Calculations with MACE-MPA-0 in MACE provided the surface energy and mean nearest-neighbour distance for the 20 films with (100) faces in the following table.

```json
[
  {"crystal": "HfO2(100)", "crystal structure": "Pca2_1", "film": "5.3 Å", "surface energy (J/m²)": 0.936, "mean nearest-neighbour distance (Å)": 2.01},
  {"crystal": "CoNi2Si6(100)", "crystal structure": "Immm", "film": "7.6 Å", "surface energy (J/m²)": 1.326, "mean nearest-neighbour distance (Å)": 2.31},
  {"crystal": "FeNi(100)", "crystal structure": "C2/m", "film": "8.1 Å", "surface energy (J/m²)": 2.156, "mean nearest-neighbour distance (Å)": 2.47},
  {"crystal": "K4I2O(100)", "crystal structure": "I4/mmm", "film": "5.4 Å", "surface energy (J/m²)": 0.168, "mean nearest-neighbour distance (Å)": 2.85},
  {"crystal": "In5Sb2As3(100)", "crystal structure": "Imm2", "film": "4.5 Å", "surface energy (J/m²)": 0.357, "mean nearest-neighbour distance (Å)": 2.67},
  {"crystal": "LiFeAs(100)", "crystal structure": "P4/nmm", "film": "5.7 Å", "surface energy (J/m²)": 1.058, "mean nearest-neighbour distance (Å)": 2.44},
  {"crystal": "HfCdAs2O8(100)", "crystal structure": "I-4m2", "film": "3.4 Å", "surface energy (J/m²)": 0.514, "mean nearest-neighbour distance (Å)": 1.82},
  {"crystal": "BaSrZrHfO6(100)", "crystal structure": "I-4", "film": "11.7 Å", "surface energy (J/m²)": 1.072, "mean nearest-neighbour distance (Å)": 2.16},
  {"crystal": "Al2InP3(100)", "crystal structure": "Cmc2_1", "film": "6.0 Å", "surface energy (J/m²)": 0.718, "mean nearest-neighbour distance (Å)": 2.36},
  {"crystal": "FeW2B2(100)", "crystal structure": "Immm", "film": "6.3 Å", "surface energy (J/m²)": 3.963, "mean nearest-neighbour distance (Å)": 2.05},
  {"crystal": "GeO2(100)", "crystal structure": "rutile", "film": "15.6 Å", "surface energy (J/m²)": 0.894, "mean nearest-neighbour distance (Å)": 1.88},
  {"crystal": "ScAu2(100)", "crystal structure": "I4/mmm", "film": "5.3 Å", "surface energy (J/m²)": 1.359, "mean nearest-neighbour distance (Å)": 2.85},
  {"crystal": "SiO2(100)", "crystal structure": "P4_32_12", "film": "5.1 Å", "surface energy (J/m²)": 0.662, "mean nearest-neighbour distance (Å)": 1.64},
  {"crystal": "VWSi4(100)", "crystal structure": "C2/m", "film": "11.8 Å", "surface energy (J/m²)": 1.856, "mean nearest-neighbour distance (Å)": 2.52},
  {"crystal": "MnAlGe(100)", "crystal structure": "P4/nmm", "film": "9.7 Å", "surface energy (J/m²)": 1.423, "mean nearest-neighbour distance (Å)": 2.48},
  {"crystal": "Al2CoCu(100)", "crystal structure": "Pmn2_1", "film": "4.1 Å", "surface energy (J/m²)": 1.342, "mean nearest-neighbour distance (Å)": 2.45},
  {"crystal": "Fe2Co5(100)", "crystal structure": "C2/m", "film": "7.9 Å", "surface energy (J/m²)": 2.628, "mean nearest-neighbour distance (Å)": 2.41},
  {"crystal": "CeRh2P2(100)", "crystal structure": "P4/nmm", "film": "6.2 Å", "surface energy (J/m²)": 1.080, "mean nearest-neighbour distance (Å)": 2.47},
  {"crystal": "NbAs(100)", "crystal structure": "I4_1md", "film": "6.9 Å", "surface energy (J/m²)": 2.042, "mean nearest-neighbour distance (Å)": 2.59},
  {"crystal": "FeTeS(100)", "crystal structure": "Pmn2_1", "film": "9.0 Å", "surface energy (J/m²)": 0.542, "mean nearest-neighbour distance (Å)": 2.29}
]
```

The mean nearest-neighbour distance and the surface energy show no clear relation in this table. Although the mean nearest-neighbour distance of LiFeAs(100) (2.44 Å) is close to that of Fe2Co5(100) (2.41 Å), their surface energy differs clearly, at 1.058 J/m² and 2.628 J/m².